The table that follows gives calculated values of maximum shift of a host atom, density of states near the Fermi level and outward shift of the neighbours for 11 nickel vacancies. All calculations were run in VASP 6.6.1 with PBEsol.

```
crystal,crystal structure,defect,max. shift of a host atom (Å),DOS within 0.4 eV of the Fermi level (states/eV per atom),mean outward shift of neighbours (Å)
Ti2NiMo,Heusler,"Ni vacancy, cell of 31 atoms",0.031,0.7,-0.03
FeNi,R-3m,"Ni vacancy, cell of 31 atoms",0.038,1.1,-0.02
AlNi,CsCl type,"Ni vacancy, cell of 31 atoms",0.046,0.4,-0.05
NiCu,P4/nmm,"Ni vacancy, cell of 31 atoms",0.046,0.9,-0.03
CaNi2P2,I4/mmm,"Ni vacancy, cell of 24 atoms",0.059,0.5,0.00
In3Ni2,P-3m1,"Ni vacancy, cell of 29 atoms",0.086,0.4,-0.02
NiW,P4/mmm,"Ni vacancy, cell of 31 atoms",0.096,0.9,-0.01
NiSi2,I4/mmm,"Ni vacancy, −0.75% biaxial strain in the (001) plane, cell of 23 atoms",0.109,0.3,-0.09
CoNiSi4,Pmmn,"Ni vacancy, cell of 23 atoms",0.134,0.2,-0.10
NiSi,P2_13,"Ni vacancy, cell of 31 atoms",0.140,0.4,-0.08
CoNi3Si8,Pmmm,"Ni vacancy (site 1 of 2), cell of 23 atoms",0.144,0.3,-0.12
```

The table shows a general tendency for the density of states near the Fermi level to rise with the outward shift of the neighbours, even if individual crystals depart from it. Counter to this trend, the outward shift of the neighbours of the Ni vacancy in CaNi2P2 (0.00 Å) is larger than that of the Ni vacancy in FeNi (−0.02 Å), and yet the density of states near the Fermi level of the Ni vacancy in CaNi2P2 (0.5 states/eV per atom) is lower than that of the Ni vacancy in FeNi (1.1 states/eV per atom). Averaged over the 4 crystals that contain silicon, the density of states near the Fermi level is 0.3 states/eV per atom, whereas the others average 0.7 states/eV per atom.